Band gaps for a set of crystals that contain platinum

In the table below are the band gaps of 6 crystals that contain platinum. These values were not taken from elsewhere but calculated by us with WC in FLEUR. Structural relaxation had already been carried out with rev-vdW-DF2 before these values were calculated. Unlike the other columns, the mean atomic mass was not calculated but taken from the formula of each crystal.

```
crystal             band gap (eV)  mean atomic mass (u)
ZnPtO2 (P4/nmm)              0.74                  73.1
HfPtS4 (P2/m)                0.63                  83.6
ZrPtS4 (P2/m)                0.56                  69.1
PtTe2 (CdI2 type)            0.00                 150.1
PtTeSe (P3m1)                0.00                 133.9
TiPtTe2Se2 (P-3m1)           0.00                 109.3
```

If we group together the 3 crystals that contain tellurium, their mean band gap comes to 0.00 eV, while the other crystals average 0.64 eV. In most cases, the crystals whose mean atomic mass is higher are those whose band gap is smaller. The comparison between ZnPtO2 and ZrPtS4 runs the other way. Although the mean atomic mass of ZnPtO2 is higher, at 73.1 u against 69.1 u, its band gap is larger, at 0.74 eV against 0.56 eV.